**Density and volume per atom for a set of crystals of space group I4/mcm that contain lead**

For 7 crystals of space group I4/mcm that contain lead we computed the density and volume per atom at the PET-MAD-S 1.6 level in UPET 0.3.1. The results are given in the following table.

| crystal | density (g/cm³) | volume per atom (Å³) |
|---|---|---|
| CsPbCl3 | 4.2 | 35.575 |
| CsPbBr3 | 4.7 | 40.646 |
| CsPbI3 | 4.9 | 49.220 |
| PbSe2 | 7.4 | 27.409 |
| PbTiO3 | 8.3 | 12.176 |
| Tl4PbTe3 | 8.7 | 33.415 |
| PdPb2 | 12.2 | 23.561 |

Broadly speaking, the crystals whose volume per atom is larger are the ones whose density is lower. One exception is CsPbI3 compared with CsPbCl3: CsPbI3 has the larger volume per atom of the two (49.220 Å³ against 35.575 Å³), yet its density is higher (4.9 g/cm³ against 4.2 g/cm³). The higher density of CsPbI3 comes from its heavier atoms. They average 144.16 u, against 89.29 u for CsPbCl3, which more than makes up for the larger volume per atom in CsPbI3. For the density, the range runs from 4.2 g/cm³ for CsPbCl3 up to 12.2 g/cm³ for PdPb2. We can follow one group of the periodic table in the series CsPbCl3 4.2 g/cm³, CsPbBr3 4.7 g/cm³, CsPbI3 4.9 g/cm³. With each step down, the density rises.